**Data set on crystals that contain nitrogen, with elastic constant C13, elastic constant C12 and elastic constant C33**

The values below were calculated, not measured. They cover elastic constant C13, elastic constant C12 and elastic constant C33 for 8 crystals that contain nitrogen and were obtained with PBE+D3 in CP2K 2026.2.

| crystal | C13 (GPa) | C12 (GPa) | C33 (GPa) |
|---|---|---|---|
| AlBAsN (P-6m2) | 4 | 132.9 | 26.54 |
| AlBSbN (P-6m2) | 6 | 128.0 | 31.00 |
| ZnSiN2 (R3m) | 84 | 107.2 | 347.13 |
| GaInAsN (P3m1) | 44 | 74.1 | 174.14 |
| Al2PN (R3m) | 57 | 69.6 | 284.16 |
| ZnSnN2 (P-4m2) | 100 | 47.5 | 165.42 |
| H4NF (P6_3mc) | 28 | 31.9 | 48.70 |
| GaAlN2 (P4/mmm) | 166 | 17.4 | 388.97 |

The highest elastic constant C33 was found for GaAlN2, at 388.97 GPa. The lowest elastic constant C33 was that of AlBAsN, at 26.54 GPa. Where the elastic constant C13 was higher, the elastic constant C33 was mostly higher too. The comparison of ZnSnN2 with Al2PN ran the other way. With 100 GPa against 57 GPa, ZnSnN2 had the higher elastic constant C13, yet its elastic constant C33 of 165.42 GPa was lower than the 284.16 GPa of Al2PN.